Results for crystals that contain oxygen: calculated band gaps

The table below lists the band gaps of 10 crystals that contain oxygen, calculated with r2SCAN in GPAW 26.7.0. All structures were first relaxed using PBEsol, and the present calculations were performed on these relaxed structures. It should be added that the mean atomic mass follows from the formula alone and is not an outcome of the calculations.

| crystal | structure | mean atomic mass (u) | band gap (eV) |
|---|---|---|---|
| HfO2 | fluorite | 70 | 4.38 |
| LuSbO3 | R-3 | 69 | 3.26 |
| LaTaO4 | P-4m2 | 64 | 2.40 |
| Hf2SnO6 | P-3m1 | 64 | 3.21 |
| TiTaO4 | Cmmm | 49 | 0.00 |
| ZnO | P4_2/mnm | 41 | 1.21 |
| GeO2 | P4_12_12 | 35 | 4.09 |
| AlGa3O6 | R3 | 33 | 4.08 |
| MgAs2O6 | P4_2/mnm | 30 | 1.26 |
| SiO2 | P4_2/mnm | 20 | 6.44 |

The largest band gap in the table belongs to SiO2, with 6.44 eV. At the other end of the range lies TiTaO4, with 0.00 eV. Within this set, the band gap offers no reliable guide to the mean atomic mass.